# Mean nearest-neighbour distance, formation energy and density of crystals that contain cobalt

The following table gives the mean nearest-neighbour distance, formation energy and density for 8 crystals that contain cobalt. The values are results of SevenNet-0 calculations run in SevenNet. No calculation is involved in the mean atomic mass, which is fixed by the chemical formula.

```
crystal,mean atomic mass (u),mean nearest-neighbour distance (Å),formation energy (eV/atom),density (g/cm³)
CoRu4Mo3 (C2),93.9,2.489,0.0014,10.8
Fe2Co3Ag3 (P4mm),76.5,2.528,0.2077,9.4
MnCo (R-3m),56.9,2.420,-0.0023,9.1
Fe2Co5Cu3 (P3m1),59.7,2.463,0.0659,8.8
Co3Ni4PtSi4 (Pm),59.9,2.324,-0.5423,8.7
CoTe2 (Pa-3),104.7,2.603,-0.2058,8.3
Ti2Nb2Co5Ni (P4/mmm),63.5,2.519,-0.2279,8.0
AlCoRh (Pmmm),62.9,2.505,-0.1008,6.5
```

The crystals Fe2Co3Ag3 and Co3Ni4PtSi4 mark the two ends of the range in formation energy, with 0.2077 eV/atom and -0.5423 eV/atom, respectively. The formation energy and the density show a broad tendency to go together. Crystals with a higher formation energy mostly also have a higher density. Against this tendency, AlCoRh has a higher formation energy than Co3Ni4PtSi4 (-0.1008 eV/atom and -0.5423 eV/atom) but a lower density (6.5 g/cm³ and 8.7 g/cm³).